Computed electron affinity, band gap and ionisation energy of selected films with (11-20) faces

The table below lists the electron affinity, band gap and ionisation energy of 12 films with (11-20) faces, calculated with PBE+D3(BJ) in CP2K 2026.2. Before these calculations, all structures were relaxed using PBEsol.

| crystal | crystal structure | film | electron affinity (eV) | band gap (eV) | ionisation energy (eV) |
|---|---|---|---|---|---|
| In2PN(11-20) | P3m1 | 5.7 Å | 4.561 | 0.62 | 5.2 |
| GaIn2As3(11-20) | P3m1 | 6.3 Å | 4.435 | 0.37 | 4.8 |
| Al3AsP2(11-20) | P3m1 | 7.8 Å | 4.308 | 1.28 | 5.6 |
| Si2GeC(11-20) | R3m | 3.4 Å | 4.228 | 0.63 | 4.9 |
| Al3P2N(11-20) | P3m1 | 3.6 Å | 4.101 | 1.78 | 5.9 |
| MgZn2O3(11-20) | P3m1 | 9.7 Å | 4.054 | 1.63 | 5.7 |
| Hg2SeS(11-20) | P3m1 | 4.3 Å | 3.945 | 1.52 | 5.5 |
| MgZnO2(11-20) | R3m | 8.1 Å | 3.650 | 1.93 | 5.6 |
| Zn2SeS(11-20) | R3m | 5.8 Å | 3.610 | 2.20 | 5.8 |
| CuAgBr2(11-20) | R3m | 4.1 Å | 3.591 | 1.34 | 4.9 |
| In2SbP(11-20) | R3m | 4.4 Å | 3.567 | 1.49 | 5.1 |
| GaAlN2(11-20) | P3m1 | 6.3 Å | 3.562 | 2.33 | 5.9 |

The 3 crystals that contain aluminium have a mean ionisation energy of 5.8 eV, compared with 5.3 eV for the others. On the whole, the ionisation energy is higher where the band gap is larger. Compare CuAgBr2(11-20) with In2PN(11-20): CuAgBr2(11-20) has the larger band gap (1.34 eV against 0.62 eV) but the lower ionisation energy (4.9 eV against 5.2 eV).